The table lists 9 crystals of space group P3m1 that contain nitrogen with their elastic constant C11, mean nearest-neighbour distance and estimated Vickers hardness. All values were calculated with PBEsol in the unnamed plane-wave code.

| crystal | C11 (GPa) | mean nearest-neighbour distance (Å) | estimated Vickers hardness (GPa) |
|---|---|---|---|
| Al2Ga3BN6 | 417.7 | 1.782 | 19.31 |
| GaAlN2 | 361.2 | 1.909 | 16.98 |
| AlGa2In3N6 | 253.8 | 1.992 | 10.68 |
| AlGaIn4N6 | 235.4 | 2.031 | 9.52 |
| AlIn3N4 | 229.6 | 2.050 | 9.23 |
| GaIn3N4 | 224.2 | 2.072 | 9.00 |
| AlIn5N6 | 222.5 | 2.084 | 8.74 |
| AlIn5As3N3 | 126.6 | 2.292 | 4.76 |
| AlIn3As3N | 103.0 | 2.398 | 4.18 |

The elastic constant C11 ranges from 103.0 GPa for AlIn3As3N to 417.7 GPa for Al2Ga3BN6. Each step up in mean nearest-neighbour distance is a step down in elastic constant C11. This holds for every crystal in the table. Among the crystals, 5 contain gallium. Their mean elastic constant C11 is 298.5 GPa, against 170.4 GPa for the rest.